# Calculated values of volume per atom, formation energy, maximum zone-centre phonon frequency without LO shift and minimum optical phonon frequency for crystals of space group I4/mmm

We calculated the volume per atom, formation energy, maximum zone-centre phonon frequency without LO shift and minimum optical phonon frequency of 10 crystals of space group I4/mmm with SevenNet-l3i5 as implemented in SevenNet 0.13.0, and the values are collected in the table.

```
crystal     volume per atom (Å³)  formation energy (eV/atom)  max. phonon at Γ, no LO shift (cm⁻¹)  min. optical phonon at Γ (cm⁻¹)
Hf2Cd                       21.9                       -0.09                                   135                               71
Hf2Cu                       18.7                       -0.17                                   154                               97
Sr4As2O                     28.1                       -1.62                                   326                              -40
MnNi2                       10.6                       -0.09                                   327                              179
Na4I2O                      25.5                       -1.34                                   366                               52
YSc2N3                      12.7                       -1.81                                   601                              166
In2Pb3O5F2                  16.5                       -1.53                                   601                             -150
Sc2Pb3O5F2                  15.6                       -2.40                                   633                              -96
Zr2N2O                      18.3                       -2.06                                   727                              158
Li2MgNb2O7                  12.1                       -2.32                                   751                             -251
```

A similar maximum zone-centre phonon frequency without LO shift did not imply a similar formation energy: Sr4As2O (326 cm⁻¹) and MnNi2 (327 cm⁻¹) had values of formation energy of -1.62 eV/atom and -0.09 eV/atom, respectively. In most cases, a higher maximum zone-centre phonon frequency without LO shift was accompanied by a lower formation energy. For Na4I2O and Sr4As2O, the relation was reversed: Na4I2O had the higher maximum zone-centre phonon frequency without LO shift (366 cm⁻¹, compared with 326 cm⁻¹), yet its formation energy (-1.34 eV/atom) was higher than that of Sr4As2O (-1.62 eV/atom). Averaged over the 6 crystals that contain oxygen, the formation energy was -1.88 eV/atom, whereas the average over the rest was -0.54 eV/atom. Where a phonon frequency appears as a negative value in the table, it stands for an imaginary frequency. Such frequencies indicated that the structure in this form was not stable.